The table lists the density, band gap and mean nearest-neighbour distance of 8 crystals that contain oxygen, calculated with PBEsol in GPAW 26.7.0. Mean atomic masses are taken from the formulas, not from the calculations.

<table>
<tr><th>crystal</th><th>density (g/cm³)</th><th>mean atomic mass (u)</th><th>band gap (eV)</th><th>mean nearest-neighbour distance (Å)</th></tr>
<tr><td>NbSnPb2O6 (I4/m)</td><td>8.87</td><td>72</td><td>0.0</td><td>2.14</td></tr>
<tr><td>ScTaO4 (Pc)</td><td>7.48</td><td>48</td><td>2.9</td><td>2.00</td></tr>
<tr><td>ZrSn3O8 (I-42m)</td><td>7.03</td><td>48</td><td>1.9</td><td>2.02</td></tr>
<tr><td>YCoO3 (R-3c)</td><td>6.52</td><td>39</td><td>0.3</td><td>1.96</td></tr>
<tr><td>Si2GeSnO8 (Cmmm)</td><td>5.58</td><td>31</td><td>2.5</td><td>1.83</td></tr>
<tr><td>NbSn2SbO6 (Amm2)</td><td>5.57</td><td>55</td><td>1.2</td><td>2.01</td></tr>
<tr><td>TiSnSeO2 (Pmm2)</td><td>5.37</td><td>56</td><td>0.0</td><td>2.12</td></tr>
<tr><td>SrTiO3 (R-3)</td><td>4.66</td><td>37</td><td>3.7</td><td>2.00</td></tr>
</table>

No crystal in the table exceeds the mean nearest-neighbour distance of NbSnPb2O6, which is 2.14 Å. None falls below that of Si2GeSnO8, which is 1.83 Å. The mean atomic mass and the mean nearest-neighbour distance broadly increase together across the table. YCoO3 and SrTiO3 depart from this. YCoO3 has the higher mean atomic mass (39 u against 37 u), yet its mean nearest-neighbour distance is smaller (1.96 Å against 2.00 Å).

These calculations leave open whether every crystal listed can be made. Some are known only on paper.